Results for maximum zone-centre phonon frequency without LO shift, density of states near the Fermi level, lattice parameter a and minimum optical phonon frequency of crystals with the cubic Laves structure

The maximum zone-centre phonon frequency without LO shift, density of states near the Fermi level, lattice parameter a and minimum optical phonon frequency of 6 crystals with the cubic Laves structure were calculated with PW91 by means of SIESTA. The values are reported in the table below.

| crystal | max. phonon at Γ, no LO shift (cm⁻¹) | DOS within 0.2 eV of the Fermi level (states/eV per atom) | a (Å) | min. optical phonon at Γ (cm⁻¹) |
|---|---|---|---|---|
| ScAl2 | 468 | 0.618 | 7.5982 | 158.78 |
| ZrW2 | 253 | 0.476 | 7.6665 | 131.75 |
| LuAl2 | 428 | 0.589 | 7.7367 | 111.79 |
| LaAl2 | 310 | 0.651 | 8.1684 | 104.63 |
| SrAl2 | 285 | 0.515 | 8.2878 | 127.82 |
| BaAl2 | 238 | 0.548 | 8.5335 | 97.84 |

Among the crystals listed, LaAl2 has the highest density of states near the Fermi level, at 0.651 states/eV per atom, whereas the lowest density of states near the Fermi level, 0.476 states/eV per atom, belongs to ZrW2. Crystals with a higher density of states near the Fermi level tend to have a higher maximum zone-centre phonon frequency without LO shift as well. The tendency does not hold for LaAl2 and ScAl2. Here LaAl2 has the higher density of states near the Fermi level (0.651 states/eV per atom, against 0.618 states/eV per atom for ScAl2), but its maximum zone-centre phonon frequency without LO shift, 310 cm⁻¹, is lower than the 468 cm⁻¹ found for ScAl2.